## Table of maximum atomic spin moment and band gap on the k-point mesh for crystals of space group P2/c

VASP 6.6.1 calculations at the PBE+U level provide the maximum atomic spin moment and band gap on the k-point mesh listed here for 16 crystals of space group P2/c. Zero stands for any gap under 0.1 eV.

```
crystal     max. spin moment of an atom (μB)  gap on the k-point mesh (eV)
KV2CoO7                                  0.0                           1.9
RbTiV2O7                                 0.6                           0.0
KV2NiO7                                  1.3                           0.3
NaV2NiO7                                 1.4                           0.2
NaNiMo2O8                                1.5                           0.0
NaV2CrO7                                 2.9                           2.1
Cr4PbO9                                  3.0                           0.5
Na2MnCoO4                                3.2                           1.1
Rb2VMnF8                                 3.9                           0.8
NaMnW2O8                                 3.9                           1.3
Mn3GaNi2O8                               3.9                           0.5
MnAgMo2O8                                3.9                           0.5
NaFeW2O8                                 4.3                           2.8
MnReO4                                   4.6                           0.0
MnMoO4                                   4.6                           2.1
Gd4ZrNiBi9                               6.9                           0.0
```

With 6.9 μB, Gd4ZrNiBi9 has the largest maximum atomic spin moment listed, while KV2CoO7 has the smallest at 0.0 μB. Band gap on the k-point mesh shows no clear dependence on maximum atomic spin moment here. A mean maximum atomic spin moment of 1.7 μB is found for the 6 crystals that contain vanadium, against 4.0 μB for the others.